Computed values for point defects in crystals that contain silicon: substitution energy and change in volume per atom

The table summarizes PET-MAD-S 1.6 results from UPET for the substitution energy and change in volume per atom of 15 point defects in crystals that contain silicon.

| crystal | crystal structure | defect | substitution energy (eV) | change in volume (%) |
|---|---|---|---|---|
| WSi2 | I4/mmm | Ti-doped, +2% biaxial strain in the (001) plane, cell of 27 atoms | -0.40 | 0.1 |
| Si4GeC | Cm | N-doped, cell of 36 atoms | -0.36 | -0.2 |
| SrSi2 | P4_132 | Ge-doped, cell of 24 atoms | -0.09 | 0.6 |
| SiGe3 | R3m | Al-doped, cell of 28 atoms | 0.02 | 0.3 |
| Si7Ge5 | Cm | Ga-doped, cell of 24 atoms | 0.14 | 0.2 |
| SiGe | Imm2 | Al-doped, cell of 30 atoms | 0.25 | 0.9 |
| Hf2MoSiC4 | P3m1 | B-doped, cell of 32 atoms | 0.71 | 0.7 |
| Si3Ge2 | C2/m | In-doped, cell of 40 atoms | 0.73 | 1.2 |
| Si7Sn | Amm2 | Bi-doped, cell of 32 atoms | 0.85 | 0.5 |
| NbSi4C5 | Imm2 | P-doped, cell of 50 atoms | 1.10 | 2.2 |
| SiC | P6_3mc | Al-doped, cell of 48 atoms | 1.14 | 0.7 |
| SiGe2C3 | Cm | In-doped, cell of 36 atoms | 1.15 | 1.9 |
| ZrSiC2 | P6_3mc | La-doped, cell of 32 atoms | 2.81 | 2.3 |
| Si5Ge2C3 | Cm | Bi-doped, cell of 30 atoms | 2.82 | 4.2 |
| Ta5Si3 | I4/mcm | Sb-doped, cell of 32 atoms | 2.90 | 2.0 |

At one end of the range sits Bi-doped Si5Ge2C3, with a change in volume per atom of 4.2 %. At the other end is N-doped Si4GeC, with -0.2 %. Broadly, crystals with a larger change in volume per atom also tend to have a higher substitution energy. Still, there are departures from the trend, such as Al-doped SiGe and Bi-doped Si7Sn. Here Al-doped SiGe has the larger change in volume per atom, at 0.9 % against 0.5 %, while its substitution energy is lower, at 0.25 eV against 0.85 eV.

The defects are neutral, and their energies refer to atoms exchanged with the pure elements.